Exercise on films that contain carbon: work function and surface energy

We start from 17 films that contain carbon. For each of them the table gives the work function and surface energy, calculated at the PBE level with VASP.

| crystal | crystal structure | film | work function (eV) | surface energy (J/m²) |
|---|---|---|---|---|
| Ga2CO(11-20) | P3m1 | 10.0 Å | 4.938 | 1.021 |
| ZrTiC2(110) | P4/mmm | 20.5 Å | 4.029 | 1.424 |
| HfNbCN(110) | P4/mmm | 4.5 Å | 2.882 | 1.535 |
| ZrC(001) | rock salt | 14.1 Å | 3.983 | 1.583 |
| Hf3CN2(110) | I4/mmm | 11.4 Å | 2.570 | 1.588 |
| TaNbC2(110) | P4/mmm | 4.5 Å | 3.355 | 1.645 |
| HfC(001) | rock salt | 18.6 Å | 4.077 | 1.722 |
| LaB5C(110) | P4mm | 8.8 Å | 4.659 | 1.981 |
| WMoC2(10-10) | P-3m1 | 5.1 Å | 4.590 | 2.424 |
| TiTaAlC(11-20) | R3m | 9.2 Å | 3.565 | 2.498 |
| TaMoCN(11-20) | P3m1 | 7.3 Å | 3.853 | 2.597 |
| ZrHfCN(100) | Pmn2_1 | 6.4 Å | 3.557 | 2.652 |
| Nb6C5(110) | C2/m | 4.5 Å | 3.354 | 2.756 |
| HfTiCN(11-20) | R3m | 6.3 Å | 3.395 | 3.011 |
| Zr4C3N(11-20) | R-3m | 5.0 Å | 3.347 | 3.232 |
| Ta4NbC5(100) | C2/m | 13.7 Å | 4.192 | 3.246 |
| TiTa2C3(10-10) | P-3m1 | 10.9 Å | 4.323 | 3.687 |

The surface energy does not follow the work function in any recognisable way in this set. The 6 crystals that contain nitrogen have a mean work function of 3.267 eV, the others one of 4.097 eV. With a work function of 3.355 eV and 3.347 eV, TaNbC2(110) and Zr4C3N(11-20) are almost alike in this respect. Their surface energy is not: 1.645 J/m² against 3.232 J/m². The work function is largest for Ga2CO(11-20), at 4.938 eV, and smallest for Hf3CN2(110), at 2.570 eV.